We calculated the minimum direct gaps of 13 crystals of two elements at the HSE06 level with the unnamed code. The values are listed in the table below. The atomic positions and cell parameters used were those obtained from a previous PBE relaxation. The mean atomic mass requires no calculation, being determined by the composition of each crystal.

```
crystal          mean atomic mass (u)  minimum direct gap (eV)
HgTe (P3_221)                     164                     1.21
Al2Ru (Fddd)                       52                     1.70
HgSe (P3_221)                     140                     1.99
GeI2 (rutile)                     109                     2.17
CuBr (wurtzite)                    72                     2.20
GaN (P6_3/mmc)                     42                     2.33
SnO2 (P4_2/nmc)                    50                     2.33
SnO2 (Pbcn)                        50                     2.66
HgS (P3_221)                      116                     2.83
GeO2 (rutile)                      35                     3.09
SnO2 (P3_221)                      50                     3.41
ZrO2 (P4_2/nmc)                    41                     5.74
BN (wurtzite)                      12                     9.87
```

BN shows the largest minimum direct gap of all entries, 9.87 eV. At the other end of the range lies HgTe, with 1.21 eV. In most cases, a crystal whose mean atomic mass is higher has a minimum direct gap that is smaller. A comparison of HgS and Al2Ru runs against this tendency. HgS has the higher mean atomic mass of the two (116 u against 52 u), while its minimum direct gap (2.83 eV) is larger than that of Al2Ru (1.70 eV). Another such case involves SnO2 (P3_221) and GaN. Here SnO2 (P3_221) has the higher mean atomic mass (50 u versus 42 u), whereas its minimum direct gap (3.41 eV) is larger than that of GaN (2.33 eV). In the series HgS 2.83 eV, HgSe 1.99 eV, HgTe 1.21 eV, only one element is replaced by the next heavier member of its group, and the minimum direct gap diminishes with every substitution.